Below are the maximum atomic spin moment and gap between filled and empty levels of 11 point defects in crystals that contain yttrium. All values were calculated with r2SCAN+D3(BJ)-ATM in the unnamed plane-wave code. Structural relaxation had been done separately, with r2SCAN.

| crystal | crystal structure | defect | max. spin moment of an atom (μB) | gap between filled and empty levels (eV) |
|---|---|---|---|---|
| LuYTa2O8 | C2 | middle pair of N dopants, cell of 24 atoms | 1.28 | 0.972 |
| Y2Ti2O7 | Fd-3m | Ti vacancy, cell of 43 atoms | 0.86 | 0.000 |
| Y2Zr2O7 | Fd-3m | Zr vacancy, cell of 43 atoms | 0.66 | 0.141 |
| YSc2In2N5 | Imm2 | C-doped, cell of 30 atoms | 0.48 | 0.142 |
| Y3TaO7 | Cmcm | Hf-doped, cell of 44 atoms | 0.36 | 0.789 |
| YTaO4 | P2/c | Sn-doped, cell of 24 atoms | 0.28 | 0.000 |
| YScTa2O8 | P2 | 6.25% F | 0.27 | 0.322 |
| YScSi2O7 | C2 | Sb-doped, cell of 33 atoms | 0.22 | 1.179 |
| YAlO3 | R32 | Ge-doped, cell of 40 atoms | 0.19 | 0.744 |
| YSc5In2N8 | R3m | Si-doped, cell of 48 atoms | 0.18 | 0.295 |
| YScAlGaN4 | Pm | N vacancy (next to 2 Ga, 1 Sc and 1 Y), cell of 31 atoms | 0.07 | 0.314 |

LuYTa2O8 (middle pair of N dopants) had the largest maximum atomic spin moment, 1.28 μB, and the N vacancy in YScAlGaN4 the smallest, 0.07 μB. In this set, the gap between filled and empty levels did not follow the maximum atomic spin moment in any recognisable pattern. Across the table, the 5 crystals that contain scandium had a mean maximum atomic spin moment of 0.24 μB, and the others one of 0.60 μB.